Volume per atom, maximum zone-centre phonon frequency without LO shift and minimum optical phonon frequency of crystals of space group Fm-3m

This table holds 10 crystals of space group Fm-3m. For each one it gives the volume per atom, maximum zone-centre phonon frequency without LO shift and minimum optical phonon frequency, as calculated with SevenNet-l3i5 in SevenNet.

\begin{tabular}{lrrr}
\hline
crystal & volume per atom (Å³) & max. phonon at Γ, no LO shift (cm⁻¹) & min. optical phonon at Γ (cm⁻¹) \\
\hline
Ru3Si & 13.6 & 226 & 66.0 \\
Fe3Si & 11.0 & 322 & 177.7 \\
Mn3Si & 11.2 & 338 & 206.3 \\
Cr3Si & 11.6 & 344 & 113.8 \\
Ba2TaAlO6 & 13.1 & 744 & 131.9 \\
TaAuPb2O6 & 14.4 & 751 & -189.8 \\
LaNbPb2O6 & 16.4 & 776 & -206.9 \\
YNbPb2O6 & 15.2 & 794 & -193.3 \\
ZrTiPb2O6 & 13.6 & 800 & -140.0 \\
TaRuSn2O6 & 13.0 & 815 & -139.8 \\
\hline
\end{tabular}

In most cases, a crystal with a higher minimum optical phonon frequency has a smaller volume per atom. This is a tendency, not a law. Among the departures from this tendency is Ru3Si. Its minimum optical phonon frequency of 66.0 cm⁻¹ exceeds the -139.8 cm⁻¹ of TaRuSn2O6, whereas its volume per atom (13.6 Å³) is larger than the 13.0 Å³ found for TaRuSn2O6. Group the crystals that contain lead. There are 4 of them, with a mean volume per atom of 14.9 Å³. The others average 12.2 Å³. Read negative entries as imaginary frequencies. Where one appears, the structure is not stable in this form.